## Computed density and minimum optical phonon frequency across crystals that contain nickel

We report here the density and minimum optical phonon frequency of 12 crystals that contain nickel. Each value comes from a PET-OMat-S calculation run in UPET.

```
crystal            density (g/cm³)  min. optical phonon at Γ (cm⁻¹)
Al5Ni (P2/m)                  3.59                             93.3
Co5Ni4Ag (P3m1)               9.14                             38.5
Ni2Ru2SiGe (P3m1)             9.30                            137.3
TiAlNiCu (P4mm)               6.16                            144.8
NiAs2 (Pnnm)                  6.97                            123.1
Ni7W (Fm-3m)                 10.86                             92.8
Ni2AuSn (F-43m)              11.86                            109.1
Zn2NiAuGe2 (R3m)              8.55                             45.3
Ni5PdSn2 (Pmm2)               9.76                             89.5
Zr2NiPd (P4/mmm)              8.21                             38.4
Cd2Ni3Sn2 (C2/m)              8.37                             69.3
Al2NiCu (R3m)                 5.47                             91.4
```

In this table, the minimum optical phonon frequency and the density show no clear relation to each other. The 3 crystals that contain aluminium have a mean density of 5.07 g/cm³, the others one of 9.22 g/cm³. The highest density in the table belongs to Ni2AuSn, at 11.86 g/cm³, and the lowest to Al5Ni, at 3.59 g/cm³.